Electron affinity, ionisation energy and band gap of films with (11-20) faces, a worked exercise

Consider the following 18 films with (11-20) faces. Their electron affinity, ionisation energy and band gap were calculated using GPAW at the PBE level, and the results are given in the table.

```
crystal,crystal structure,film,electron affinity (eV),ionisation energy (eV),band gap (eV)
CsKBr2(11-20),R-3m,5.0 Å,1.6,5.7,4.1
SrPbCl4(11-20),R-3m,7.5 Å,2.8,6.3,3.5
Cs2GaAgCl6(11-20),P-3m1,7.4 Å,3.1,5.6,2.5
MgZn2CdS4(11-20),P3m1,7.9 Å,3.8,6.2,2.4
MgZnO2(11-20),P3m1,6.6 Å,3.6,5.8,2.2
InAuTe2(11-20),P3m1,4.6 Å,3.8,5.4,1.6
Si5Sn(11-20),P3m1,"6.0 Å, H-capped",3.4,4.9,1.5
Si2Sn(11-20),P-3m1,"8.3 Å, H-capped",3.5,4.7,1.3
ZnSiN2(11-20),R-3m,8.5 Å,4.1,5.3,1.2
HgCdTe2(11-20),P3m1,9.4 Å,4.1,5.3,1.1
Sc2CS(11-20),P3m1,5.7 Å,2.5,3.5,1.0
CuAgBr2(11-20),R3m,8.4 Å,4.2,5.2,1.0
CsLaNF(11-20),R3m,3.9 Å,1.2,2.2,1.0
B2SbAs(11-20),P3m1,3.6 Å,4.3,5.2,0.9
Rb2PdC2(11-20),P-3m1,8.2 Å,1.9,2.7,0.7
Cs2O(11-20),R-3m,6.4 Å,1.6,2.3,0.6
GeSn3(11-20),P3m1,"9.1 Å, H-capped",4.1,4.7,0.6
K4ZnP2(11-20),R-3m,5.7 Å,1.6,2.1,0.5
```

As a general tendency, where the ionisation energy is higher, the band gap is larger too. Compare GeSn3(11-20) with CsLaNF(11-20): GeSn3(11-20) has the higher ionisation energy, 4.7 eV as against 2.2 eV, and yet its band gap (0.6 eV) is smaller than that of CsLaNF(11-20) (1.0 eV). The largest band gap in the table belongs to CsKBr2(11-20), at 4.1 eV, and the smallest to K4ZnP2(11-20), at 0.5 eV. A near match in ionisation energy between CsKBr2(11-20) and Cs2GaAgCl6(11-20) (5.7 eV against 5.6 eV) does not carry over to the band gap, which is 4.1 eV for CsKBr2(11-20) and 2.5 eV for Cs2GaAgCl6(11-20).